The table lists maximum atomic spin moment and gap between filled and empty levels for 11 nitrogen-doped crystals that contain oxygen, calculated with PBEsol in CP2K. Before the calculations, each structure was relaxed with r2SCAN.

| crystal | crystal structure | defect | max. spin moment of an atom (μB) | gap between filled and empty levels (eV) |
|---|---|---|---|---|
| Y2TaNbO8 | C2 | N-doped, cell of 24 atoms | 0.75 | 0.597 |
| HfTiO4 | P2_1/m | N-doped, cell of 24 atoms | 0.78 | 0.603 |
| LiGaO2 | R-3m | N-doped, cell of 28 atoms | 0.79 | 0.496 |
| KNbO3 | Amm2 | N-doped, cell of 40 atoms | 0.79 | 0.276 |
| BaTiO3 | R3m | N-doped, cell of 35 atoms | 0.82 | 0.558 |
| ZrO2 | I4_1/amd | N-doped, cell of 30 atoms | 0.85 | 0.763 |
| HfGeO4 | I4_1/a | N-doped, cell of 24 atoms | 0.85 | 0.930 |
| Li3PO4 | Pmn2_1 | N-doped, cell of 32 atoms | 0.86 | 0.639 |
| Na2PHO4 | P2_1 | N-doped, cell of 32 atoms | 0.88 | 0.684 |
| SiGeO4 | C222_1 | N-doped, cell of 24 atoms | 0.93 | 0.974 |
| GeSn3O8 | Pmmm | N-doped, cell of 24 atoms | 0.93 | 0.694 |

Of the crystals listed, N-doped SiGeO4 has the largest gap between filled and empty levels (0.974 eV) and N-doped KNbO3 the smallest gap between filled and empty levels (0.276 eV). Crystals with a larger gap between filled and empty levels mostly have a larger maximum atomic spin moment. One exception is N-doped Y2TaNbO8 compared with N-doped KNbO3: its gap between filled and empty levels is larger (0.597 eV against 0.276 eV), but its maximum atomic spin moment is smaller (0.75 μB against 0.79 μB). Likewise, N-doped HfGeO4 combines a larger gap between filled and empty levels than N-doped Na2PHO4 (0.930 eV versus 0.684 eV) with a smaller maximum atomic spin moment (0.85 μB versus 0.88 μB). Of the crystals listed, 3 contain germanium. Their mean gap between filled and empty levels is 0.866 eV, compared with 0.577 eV for the others.